The calculations used SevenNet-l3i5 as implemented in SevenNet 0.13.0. They were carried out for 10 crystals of four elements. The table gives the resulting density, formation energy and maximum zone-centre phonon frequency without LO shift. Unlike the other columns, the mean atomic mass is fixed by the formula.

```
crystal	density (g/cm³)	formation energy (eV/atom)	max. phonon at Γ, no LO shift (cm⁻¹)	mean atomic mass (u)
Nb3SnPb2O9 (P4/mmm)	7.6	-1.89	538.31	63.7
TiAl2PbO6 (R32)	6.4	-2.35	780.42	40.5
Nb2AlCo7Mo3 (R3m)	9.0	-0.18	373.56	70.2
KLaIrO4 (I4mm)	7.2	-1.84	561.19	62.0
Y4AsClO4 (C2/m)	4.8	-2.95	518.32	53.0
Li2AuAsSe4 (P-42m)	5.0	-0.46	315.95	75.2
ScIn2Cu3O6 (C2/m)	5.6	-1.55	642.66	46.8
HfTiSi2Ge2 (C2)	7.3	-0.46	370.62	71.3
Ta2NbPSe10 (Pmm2)	5.7	-0.28	309.40	91.1
HfSiGe2O8 (P2)	6.8	-2.27	791.54	40.0
```

Sorted by maximum zone-centre phonon frequency without LO shift, the table starts with Ta2NbPSe10 at 309.40 cm⁻¹. It ends with HfSiGe2O8 at 791.54 cm⁻¹. Crystals with a higher maximum zone-centre phonon frequency without LO shift mostly have a lower mean atomic mass. Compare Nb3SnPb2O9 with Y4AsClO4. Nb3SnPb2O9 has the higher maximum zone-centre phonon frequency without LO shift of the two, 538.31 cm⁻¹ against 518.32 cm⁻¹. Its mean atomic mass is still higher, 63.7 u against 53.0 u. This pair is an exception. The 6 crystals that contain oxygen have a mean maximum zone-centre phonon frequency without LO shift of 638.74 cm⁻¹. The others have a mean of 342.38 cm⁻¹.